For 13 crystals of three elements, the minimum direct gaps were calculated with PBE+U using VASP and are given below. All calculations start from structures relaxed with PBEsol. The column with the mean atomic mass follows from the formula alone.

```
crystal,minimum direct gap (eV),mean atomic mass (u)
Si3GeO8 (Cmmm),3.921,23.74
BaTiO3 (R3m),2.883,46.64
Y2Si2O7 (C2/m),4.976,31.45
BaSnO3 (cubic perovskite),1.402,60.81
KInSe2 (I-42d),1.431,77.97
HfTi3O8 (Cm),3.393,37.51
Sc2Si2O7 (C2/m),4.615,23.46
LiInSe2 (I-42d),1.708,69.93
Ti3GeO8 (P3m1),4.062,28.69
Zn2SeS (Pmn2_1),1.928,60.45
FeSbO3 (R3c),2.120,45.12
ScTlSe2 (R-3m),0.968,101.82
GaIn3O6 (R3),1.566,51.02
```

As a tendency, the mean atomic mass is lower for the crystals with a larger minimum direct gap. Y2Si2O7 and Si3GeO8 run against this tendency. The minimum direct gap is 4.976 eV for Y2Si2O7 and 3.921 eV for Si3GeO8, but the mean atomic mass of Y2Si2O7, 31.45 u, is higher than that of Si3GeO8, 23.74 u.

Y2Si2O7 shows the largest minimum direct gap in the table, 4.976 eV, while ScTlSe2 shows the smallest, 0.968 eV. Of the crystals in the table, 3 contain silicon. Their mean minimum direct gap is 4.504 eV, while the others average 2.146 eV.